# Table of computed electron affinity, minimum direct gap and ionisation energy for films with (100) faces

We report the electron affinity, minimum direct gap and ionisation energy of 20 films with (100) faces. Every value results from a calculation with HSE06@PBE in GPAW. The crystal structures come from a prior relaxation with PBE.

| crystal | crystal structure | film | electron affinity (eV) | minimum direct gap (eV) | ionisation energy (eV) |
|---|---|---|---|---|---|
| HfO2(100) | P4_2/nmc | 19.7 Å | 1.49 | 5.53 | 7.0 |
| Pb5SeS4(100) | C2/m | 6.2 Å | 3.84 | 1.39 | 5.2 |
| ZnO(100) | P4_2/mnm | 8.4 Å | 4.39 | 2.79 | 7.2 |
| HgWTeO6(100) | P-42_1m | 5.3 Å | 3.86 | 4.43 | 8.3 |
| MgSiN2(100) | Pna2_1 | 10.6 Å | 2.27 | 3.52 | 5.7 |
| AlGaO3(100) | – | 12 Å, Al at the surface | 3.45 | 4.74 | 8.2 |
| YTaO4(100) | I-4m2 | 8.0 Å | 2.38 | 5.83 | 7.8 |
| SiGe(100) | Pmna | 4.0 Å, H-capped | 2.73 | 2.71 | 5.4 |
| SiO2(100) | rutile | 6.3 Å | 3.62 | 6.50 | 10.1 |
| SrZnPF(100) | – | 8 Å, Zn at the surface | 2.38 | 2.00 | 4.4 |
| Te5Se(100) | C2 | 5.8 Å | 5.30 | 0.91 | 5.7 |
| CsNa2BO3(100) | Pmmn | 5.9 Å | 0.93 | 3.32 | 4.1 |
| GaAlN2(100) | Pca2_1 | 5.5 Å | 3.15 | 3.56 | 6.5 |
| Cd2HgTe3(100) | I-4m2 | 4.7 Å | 3.54 | 2.19 | 5.7 |
| ZrO2(100) | P4_2/mnm | 12.3 Å | 3.12 | 5.63 | 8.7 |
| LiSiNO(100) | Pca2_1 | 5.2 Å | 2.01 | 4.75 | 6.8 |
| Al3AsP2(100) | Imm2 | 11.8 Å | 4.14 | 2.13 | 6.0 |
| PbSbBrO2(100) | I4mm | 3.9 Å | 2.91 | 3.55 | 6.4 |
| AlGaS3(100) | C2/m | 15.1 Å | 4.34 | 2.66 | 6.9 |
| GeO2(100) | rutile | 20.1 Å | 6.40 | 3.22 | 9.6 |

A larger minimum direct gap mostly goes with a higher ionisation energy in this set. The trend does not hold for LiSiNO(100) and GeO2(100). Although the minimum direct gap of LiSiNO(100) is larger (4.75 eV against 3.22 eV), its ionisation energy is lower (6.8 eV against 9.6 eV). CsNa2BO3(100) and Al3AsP2(100) form another exception. CsNa2BO3(100) has the larger minimum direct gap (3.32 eV versus 2.13 eV), yet its ionisation energy is lower (4.1 eV versus 6.0 eV). The largest minimum direct gap belongs to SiO2(100) (6.50 eV) and the smallest minimum direct gap to Te5Se(100) (0.91 eV).